Calculated effective electron mass, bulk modulus and Young's modulus of crystals that contain zinc

The table below lists the effective electron mass, bulk modulus and Young's modulus of 18 crystals that contain zinc, all calculated with PBEsol in VASP 6.6.1.

```
crystal	electron mass (mₑ)	bulk modulus (GPa)	Young's modulus (GPa)
Zn2HgS3 (I-4m2)	0.107	72	69.5
MgZn2BeS4 (R3m)	0.220	75	80.3
ZnCdSe4 (P2_1/c)	0.275	64	64.4
ZnCdRh4O8 (F-43m)	0.907	189	130.8
Zn3BeS4 (P3m1)	0.211	82	97.9
MgZn4CdO6 (P3m1)	0.142	131	94.3
Zn2TeSe (Pmc2_1)	0.091	57	66.3
Hf4Zn3SnO12 (Im-3)	0.833	204	226.8
Ca2ZnO3 (P-3m1)	0.374	133	128.0
MgZnCd2Te4 (Cm)	0.096	42	38.5
ZnSe (wurtzite)	0.095	66	73.8
ZnSiSbAs (I2_12_12_1)	0.044	64	91.8
Mg3ZnSiGeO8 (P3m1)	0.357	123	121.6
ZnAl2S4 (spinel)	0.408	93	121.4
Mg2Zn2Te3Se (Pm)	0.108	44	44.3
HfZnO3 (R3c)	0.391	189	208.7
ZnCdSi2O6 (R3)	0.314	141	163.0
ZnSiCS (R3m)	0.317	137	210.4
```

- The bulk modulus and the Young's modulus broadly rise together. Where the bulk modulus is higher, the Young's modulus is usually higher too.
- Comparing Zn2HgS3 with ZnSiSbAs shows a departure from the tendency: Zn2HgS3 has the higher bulk modulus (72 GPa versus 64 GPa) but the lower Young's modulus (69.5 GPa versus 91.8 GPa).
- For the 3 crystals that contain tellurium, the Young's modulus averages 49.7 GPa. The remaining entries average 125.5 GPa.
- Of the crystals listed, Hf4Zn3SnO12 has the highest Young's modulus (226.8 GPa), while the lowest Young's modulus belongs to MgZnCd2Te4 (38.5 GPa).